In the table that follows, each of 7 films with (010) faces is listed with its surface energy, minimum direct gap and ionisation energy, as calculated in VASP with PBE.

```
crystal          crystal structure    film  surface energy (J/m²)  minimum direct gap (eV)  ionisation energy (eV)
BiSb(010)                   P2_1/m  11.2 Å                   0.36                      0.2                   4.464
AlIn2Cu3O6(010)               C2/m   9.6 Å                   0.94                      0.3                   4.231
Ag2O3(010)                    Fdd2   9.7 Å                   0.97                      0.3                   6.614
Ag2Te(010)                  P2_1/c   9.1 Å                   0.14                      0.6                   4.722
Al2Ga2AsN3(010)                 Cm   8.4 Å                   0.43                      0.9                   4.857
SiGeO4(010)                     Cc   8.9 Å                   1.49                      1.3                   6.855
TaGaO4(010)                 Pmc2_1  15.0 Å                   0.31                      2.9                   7.576
```

As a rule, though not without exceptions, a higher ionisation energy goes together with a larger minimum direct gap in this table. A case that runs against it is Ag2O3(010), whose ionisation energy of 6.614 eV exceeds the 4.722 eV of Ag2Te(010), while its minimum direct gap of 0.3 eV is smaller than the value for Ag2Te(010), 0.6 eV. The minimum direct gap ranges from 0.2 eV for BiSb(010) up to 2.9 eV for TaGaO4(010).